Here we consider 11 crystals of the Cu3Au type and report their maximum instantaneous d-shell moment and maximum lasting d-shell moment, which were calculated at the PBEsol+DMFT level with w2dynamics. The crystal structures entering these calculations had been relaxed with r2SCAN in a prior step. DMFT describes the paramagnet at 600 K. Note that the mean atomic mass is determined by the composition, not by the calculations.

```
crystal,mean atomic mass (u),max. instantaneous moment of a d shell (μB),max. lasting moment of a d shell (μB)
Mn3Pb,93.00,3.81,3.703
Mn3Ga,58.63,3.43,3.178
FePd3,93.78,3.12,3.017
GaFe3,59.31,2.32,1.769
Pd3Ru,105.08,1.85,0.953
Ni3Ru,69.29,1.59,0.459
TaCo3,89.44,1.44,0.218
Ni3Ge,62.18,1.00,0.082
Ni3Si,51.04,1.00,0.066
Ni3Sn,73.70,0.99,0.092
Ni3Pb,95.82,0.98,0.102
```

On the whole, the maximum instantaneous d-shell moment is larger where the maximum lasting d-shell moment is larger, although the trend is not strict. Among the departures from this tendency is Ni3Pb. Its maximum lasting d-shell moment of 0.102 μB exceeds the 0.066 μB of Ni3Si, whereas its maximum instantaneous d-shell moment (0.98 μB) is smaller than the 1.00 μB found for Ni3Si. In terms of maximum lasting d-shell moment, the table spans from Ni3Si, at 0.066 μB, up to Mn3Pb, at 3.703 μB.